Crystals of space group R-3m: calculated formation energy, density of states near the Fermi level, basal-plane Drude plasma energy and basal-plane product of resistivity and mean free path

The table below gives the formation energy, density of states near the Fermi level, basal-plane Drude plasma energy and basal-plane product of resistivity and mean free path for 7 crystals of space group R-3m, all of them calculated with PBE in Quantum ESPRESSO 7.5.

| crystal | formation energy (eV/atom) | DOS within 0.2 eV of the Fermi level (states/eV per atom) | basal-plane Drude plasma energy (eV) | basal-plane product of resistivity and mean free path (×10⁻¹⁶ Ω m²) |
|---|---|---|---|---|
| CuMo3 | 0.3903 | 1.03 | 7.07 | 5.15 |
| AgBi2 | 0.1331 | 0.49 | 8.48 | 8.21 |
| Ti2N | -1.2609 | 0.83 | 4.13 | 10.14 |
| ZrNbC2 | -0.7939 | 0.32 | 5.34 | 11.61 |
| Ca2N | -0.7669 | 0.30 | 3.18 | 22.46 |
| Ba2N | -0.4358 | 0.60 | 2.48 | 25.25 |
| ZrHfC2 | -0.9611 | 0.15 | 3.30 | 30.02 |

On the whole, the density of states near the Fermi level falls as the basal-plane product of resistivity and mean free path rises: where the basal-plane product of resistivity and mean free path is larger, the density of states near the Fermi level is mostly lower. An exception is Ba2N: its basal-plane product of resistivity and mean free path of 25.25 ×10⁻¹⁶ Ω m² is larger than that of ZrNbC2 (11.61 ×10⁻¹⁶ Ω m²), but its density of states near the Fermi level is higher, 0.60 states/eV per atom compared with 0.32 states/eV per atom. I find the highest density of states near the Fermi level for CuMo3 (1.03 states/eV per atom) and the lowest density of states near the Fermi level for ZrHfC2 (0.15 states/eV per atom).